I ran 6 crystals that contain titanium through VASP 6.6.1 at the QSGW level. The table gives their minimum direct gaps. Before these runs, the structures were relaxed with a different method, HSE06. I didn't calculate the mean atomic mass. It's taken from the formula of each crystal.

| crystal | minimum direct gap (eV) | mean atomic mass (u) |
|---|---|---|
| TiGeO3 (cubic perovskite) | 3.406 | 33.7 |
| Ba2HfTiO6 (P4/mmm) | 4.167 | 59.7 |
| BaTiAl2O6 (R32) | 4.291 | 33.5 |
| PbTiO3 (P4mm) | 4.785 | 60.6 |
| TiO2 (Pnma) | 5.298 | 26.6 |
| Ba2TiSnO6 (Fm-3m) | 5.849 | 53.7 |

There is no clear trend between mean atomic mass and minimum direct gap in these crystals.